# Table of volume per atom and bulk modulus for crystals that contain arsenic

This table holds calculated volume per atom and bulk modulus for 7 crystals that contain arsenic. I ran the calculations in VASP at the PBE level.

```json
[
  {"crystal": "CsBa2AsBr2 (P-6m2)", "volume per atom (Å³)": 42.6, "bulk modulus (GPa)": 19.5},
  {"crystal": "In5Sb4As (I-4m2)", "volume per atom (Å³)": 35.1, "bulk modulus (GPa)": 38.5},
  {"crystal": "La4As3N (Pm-3m)", "volume per atom (Å³)": 27.3, "bulk modulus (GPa)": 70.9},
  {"crystal": "Al4Sb2AsP (R3m)", "volume per atom (Å³)": 26.1, "bulk modulus (GPa)": 58.8},
  {"crystal": "AlPbAsSe (P4/mmm)", "volume per atom (Å³)": 24.5, "bulk modulus (GPa)": 56.8},
  {"crystal": "Al4As3P (Pmm2)", "volume per atom (Å³)": 22.8, "bulk modulus (GPa)": 71.0},
  {"crystal": "BAs (wurtzite)", "volume per atom (Å³)": 13.9, "bulk modulus (GPa)": 132.3}
]
```

The volume per atom of CsBa2AsBr2, 42.6 Å³, is the largest in the table, and that of BAs, 13.9 Å³, is the smallest. The volume per atom and the bulk modulus tend to move in opposite directions, with some exceptions. I note La4As3N and AlPbAsSe as one departure from the rule. The volume per atom of La4As3N (27.3 Å³) is larger than that of AlPbAsSe (24.5 Å³), and still its bulk modulus, 70.9 GPa, is higher than 56.8 GPa.

The densities here are probably slightly too low, since PBE usually gives volumes slightly larger than measured.